The table lists substitution energy, distance to the site's neighbours and change in volume per atom for 6 point defects in crystals that contain copper. I calculated every value with SOGGA, running VASP.

\begin{tabular}{lrrrrr}
\hline
crystal & crystal structure & defect & substitution energy (eV) & mean distance to neighbours (Å) & change in volume (\%) \\
\hline
CaCuO2 & P4/mmm & Bi-doped, cell of 32 atoms & 3.7 & 2.4849 & 1.7 \\
CuScO2 & P6\_3/mmc & Hf-doped, cell of 32 atoms & 1.5 & 2.0848 & 0.5 \\
In2CuAsSe2 & I-4m2 & Sb-doped, cell of 30 atoms & 1.4 & 2.6414 & 1.3 \\
InCuSe2 & I-42d & Be-doped, cell of 32 atoms & 0.1 & 2.2466 & -0.3 \\
Cu2ZnSnSe4 & I-4 & Y-doped, cell of 32 atoms & -2.3 & 2.6963 & 0.7 \\
Cu2GeO4 & I4\_1/amd & Si-doped, cell of 28 atoms & -3.0 & 1.6565 & -1.0 \\
\hline
\end{tabular}

The highest substitution energy belongs to Bi-doped CaCuO2 (3.7 eV), while Si-doped Cu2GeO4 has the lowest (-3.0 eV). Crystals with a larger change in volume per atom mostly have a higher substitution energy as well, though not in every case. Against this, Sb-doped In2CuAsSe2 has a larger change in volume per atom than Hf-doped CuScO2 (1.3 % against 0.5 %), while its substitution energy is lower: 1.4 eV against 1.5 eV. The defects are neutral, and their energies are for atoms exchanged with the pure elements.